## Data on sheets that contain sulfur: mean nearest-neighbour distance, effective electron mass and effective hole mass

The table below lists the mean nearest-neighbour distance, effective electron mass and effective hole mass of 10 sheets that contain sulfur, all calculated with PBE in VASP 6.6.1.

```
crystal	mean nearest-neighbour distance (Å)	electron mass (mₑ)	hole mass (mₑ)
WMoTe2SeS	2.5460	0.683	3.287
Ge6SnPbSe5S3	2.5375	0.261	0.392
Bi3SbTe3S3	2.9214	0.114	0.323
Sb4Te3S3	2.7361	0.144	0.424
ZrS2	2.5738	0.503	0.264
ZrHfTiS6	2.4798	0.549	0.225
Hf2PtSeS5	2.4867	1.330	0.321
Mo2TeSeS2	2.4928	0.671	5.896
Sn3Se5S	2.6837	0.342	0.409
Hf2Se3S	2.6154	0.341	0.186
```

There is a general tendency for the effective electron mass to be smaller in crystals whose mean nearest-neighbour distance is larger. WMoTe2SeS and ZrHfTiS6 go against this: WMoTe2SeS has the larger mean nearest-neighbour distance of the two (2.5460 Å against 2.4798 Å), yet its effective electron mass is larger (0.683 mₑ against 0.549 mₑ).

ZrS2 and Ge6SnPbSe5S3 likewise depart from the tendency, since ZrS2 has the larger mean nearest-neighbour distance (2.5738 Å versus 2.5375 Å) while its effective electron mass of 0.503 mₑ is larger than the 0.261 mₑ found for Ge6SnPbSe5S3. Similar mean nearest-neighbour distances, 2.4798 Å for ZrHfTiS6 and 2.4867 Å for Hf2PtSeS5, go here with distinctly different effective electron masses, 0.549 mₑ and 1.330 mₑ.